Calculated density and lattice parameter a of crystals of space group P3m1 that contain carbon

We calculated the density and lattice parameter a of 10 crystals of space group P3m1 that contain carbon with optB88-vdW, using VASP 6.6.1, and list them in the following table. Mean atomic masses follow directly from the formulas and are not calculation results.

```
crystal  mean atomic mass (u)  density (g/cm³)  a (Å)
GePb4C3                   117             8.57  3.936
Si4GeC                     33             3.08  3.663
GeC                        42             5.63  3.277
NbSiC2                     36             4.83  3.217
Si4GeC3                    28             3.36  3.057
TiMoC                      52             6.84  3.014
TiCrC                      37             5.52  2.920
GeC5                       22             4.65  2.805
SiC                        20             2.96  2.769
SiC5                       15             3.33  2.738
```

SiC5 sits at the bottom of the lattice parameter a range with 2.738 Å, and GePb4C3 at the top with 3.936 Å. Across the table, a higher mean atomic mass and a larger lattice parameter a generally occur together.

Exceptions exist. One is TiMoC, whose mean atomic mass of 52 u is higher than the 33 u of Si4GeC, while its lattice parameter a of 3.014 Å is smaller than the 3.663 Å of Si4GeC. For the 5 crystals that contain germanium, the mean lattice parameter a comes to 3.348 Å. The other crystals average 2.932 Å.